Point defects in crystals that contain tellurium with their calculated substitution energy and distance to the site's neighbours

Below are 7 point defects in crystals that contain tellurium with their substitution energy and distance to the site's neighbours. The values come from MACE-MPA-0+D3(BJ) calculations run in MACE 0.3.16.

<table>
<tr><th>crystal</th><th>crystal structure</th><th>defect</th><th>substitution energy (eV)</th><th>mean distance to neighbours (Å)</th></tr>
<tr><td>W2TeSe3</td><td>P3m1</td><td>Ta-doped, cell of 24 atoms</td><td>-1.1</td><td>2.58</td></tr>
<tr><td>Sb2TeSe2</td><td>R3m</td><td>Cl-doped, +2% biaxial strain in the (0001) plane, cell of 35 atoms</td><td>-0.8</td><td>2.93</td></tr>
<tr><td>Bi3SbTe5Se</td><td>R3m</td><td>I-doped, cell of 40 atoms</td><td>-0.2</td><td>3.20</td></tr>
<tr><td>BiSb5Te6</td><td>P3m1</td><td>S-doped, cell of 36 atoms</td><td>-0.1</td><td>2.70</td></tr>
<tr><td>Mo4Te3S5</td><td>P3m1</td><td>Ta-doped, cell of 48 atoms</td><td>0.1</td><td>2.75</td></tr>
<tr><td>Cd4TeSeS2</td><td>P3m1</td><td>Au-doped, cell of 32 atoms</td><td>1.7</td><td>2.58</td></tr>
<tr><td>WMoTeSe3</td><td>P3m1</td><td>In-doped, cell of 24 atoms</td><td>2.3</td><td>2.80</td></tr>
</table>

No clear trend links the substitution energies to the distances to the site's neighbours in these data. The 3 crystals that contain antimony have a mean distance to the site's neighbours of 2.94 Å. For the others, the mean is 2.68 Å. These energies are for neutral defects. The pure elements serve as the source and sink of atoms.